GPAW calculations at the PBEsol level provide the maximum gap near the Fermi level and substitution energy listed here for 11 arsenic-doped crystals that contain tellurium.

| crystal | crystal structure | defect | max. gap near the Fermi level (eV) | substitution energy (eV) |
|---|---|---|---|---|
| Mg4Te3Se | P-4m2 | As-doped, cell of 32 atoms | 1.61 | 2.639 |
| Ge6Te3SeS2 | P1 | As-doped, cell of 24 atoms | 0.29 | 0.733 |
| Li2Cu2TeSe | P4mm | As-doped, cell of 24 atoms | 0.69 | 0.332 |
| Zn2TeSe | R3m | As-doped, cell of 28 atoms | 0.70 | 1.616 |
| Mg4TeSe3 | P-43m | As-doped, cell of 32 atoms | 1.38 | 2.820 |
| GeTe | R3m | As-doped, +1% biaxial strain in the (0001) plane, cell of 32 atoms | 0.29 | 0.617 |
| CdTe | wurtzite | As-doped, cell of 36 atoms | 0.64 | 1.391 |
| ZnCd4Te5 | R3m | As-doped, cell of 30 atoms | 0.56 | 1.258 |
| MgTe | wurtzite | As-doped, cell of 36 atoms | 2.29 | 2.104 |
| ZnTe | wurtzite | As-doped, cell of 36 atoms | 1.30 | 1.093 |
| MgZn2Te3 | P3m1 | As-doped, cell of 24 atoms | 1.26 | 1.337 |

Maximum gap near the Fermi level averages 1.64 eV among the 4 crystals that contain magnesium and 0.64 eV among the others. As a rule, a higher substitution energy goes with a larger maximum gap near the Fermi level in this table, though not in every case. As-doped CdTe and As-doped ZnTe go against this tendency. The substitution energy of As-doped CdTe is higher (1.391 eV against 1.093 eV), but its maximum gap near the Fermi level is smaller (0.64 eV against 1.30 eV).